# Calculated formation energy and mean nearest-neighbour distance of crystals of three elements

In the following table, 7 crystals of three elements are compared by their formation energy and mean nearest-neighbour distance, each value calculated with PBE in Quantum ESPRESSO.

| crystal | structure | formation energy (eV/atom) | mean nearest-neighbour distance (Å) |
|---|---|---|---|
| MgGeO3 | C2/c | −2.129 | 1.82 |
| Li2TiO3 | C2/c | −2.640 | 2.01 |
| Nb2CN | Imma | −0.821 | 2.19 |
| CoAsP | P2_1 | −0.392 | 2.27 |
| In8P3N5 | P3m1 | 0.111 | 2.28 |
| CoNi3Si8 | Cmmm | −0.392 | 2.32 |
| MnPtTe2 | P-3m1 | −0.130 | 2.80 |

In most cases, a crystal with a higher formation energy also has a larger mean nearest-neighbour distance. Against this trend, MgGeO3 has a higher formation energy than Li2TiO3 (−2.129 eV/atom and −2.640 eV/atom), but a mean nearest-neighbour distance that is smaller, 1.82 Å as opposed to 2.01 Å. Of all the entries, MnPtTe2 reaches the largest mean nearest-neighbour distance and MgGeO3 the smallest mean nearest-neighbour distance, at 2.80 Å and 1.82 Å respectively.